### Results for point defects in crystals that contain magnesium: gap between filled and empty levels and defect formation energy

The table below lists the gap between filled and empty levels and defect formation energy of 14 point defects in crystals that contain magnesium, all calculated with PBE in GPAW.

```
crystal      crystal structure                                                                 defect  gap between filled and empty levels (eV)  defect formation energy (eV)
MgZn3O4                  P-43m                                    Mg-on-Zn antisite, cell of 32 atoms                                     1.413                          −2.4
MgSiN2                  Pna2_1                              N vacancy (site 1 of 2), cell of 31 atoms                                     0.446                           5.1
MgCdSn2O6                   R3                                    Mg-on-Cd antisite, cell of 40 atoms                                     1.724                          −3.0
La3Mg3Ga2Tl                 P3                                    Ga-on-Mg antisite, cell of 27 atoms                                     0.000                          −0.1
MgZn4Cd3O8                P3m1                              O vacancy (site 7 of 8), cell of 47 atoms                                     0.321                           4.4
MgZn2Cd3S6                P3m1                       Mg-on-S antisite (site 4 of 6), cell of 36 atoms                                     0.165                           5.7
CaMgC4                      Cm                                      Mg interstitial, cell of 25 atoms                                     0.000                           1.6
MgZn2O3                 Cmc2_1                              O vacancy (site 3 of 3), cell of 23 atoms                                     1.454                           4.6
MgF2                    rutile  Mg vacancy, +1.5% biaxial strain in the (001) plane, cell of 23 atoms                                     0.000                           2.1
Mg2CdO3                  I-4m2                                      Cd interstitial, cell of 31 atoms                                     0.852                           3.8
Mg3Sb2                   P-3m1                             Mg vacancy (6-fold site), cell of 29 atoms                                     0.000                           1.2
Mg3PN                     Pnma                                      P-on-N antisite, cell of 40 atoms                                     1.341                           2.5
Mg2SiGeN4                   Pc                      Ge-on-Mg antisite (site 2 of 2), cell of 32 atoms                                     1.723                           4.1
MgZnTe2                 Pmn2_1            Zn-on-Te antisite (next to 3 Mg and 1 Zn), cell of 32 atoms                                     0.696                           3.6
```

There is no clear pattern linking the gap between filled and empty levels to the defect formation energy in this table. The defects are neutral, and their energies are for atoms exchanged with the pure elements.